## Computed density and volume per atom for crystals of four elements

The table below lists the density and volume per atom of 9 crystals of four elements, calculated with MACE-MPA-0 in MACE 0.3.16. The formula alone determines the mean atomic mass, so that column is not a result of the calculations.

```
crystal      structure  density (g/cm³)  mean atomic mass (u)  volume per atom (Å³)
Co5PdSi5Ge        Pmm2             7.13                  51.2                11.912
La2CoCuSb4       P-4m2             7.38                 110.9                24.966
Sr3Ti2RuO9      P4/mmm             5.40                  40.2                12.383
ZrSi2Ge3N8          Pm             4.44                  34.1                12.765
CdPb3Te2Se2        R3m             7.68                 143.4                30.996
AlGa2InAs4          Pm             4.80                  72.6                25.106
TiVMoN3           P3m1             6.85                  39.5                 9.569
AlCdNiCu         F-43m             7.58                  65.4                14.321
Sr3Zr2TiO9        Cmmm             5.04                  42.5                13.994
```

As a rule, the higher the mean atomic mass, the larger the volume per atom, though not without exceptions. One pair that goes against it is Co5PdSi5Ge (mean atomic mass 51.2 u, volume per atom 11.912 Å³) and ZrSi2Ge3N8 (mean atomic mass 34.1 u, volume per atom 12.765 Å³). Co5PdSi5Ge has the higher mean atomic mass, yet its volume per atom is smaller. Among these crystals, TiVMoN3 has the smallest volume per atom (9.569 Å³) and CdPb3Te2Se2 the largest (30.996 Å³).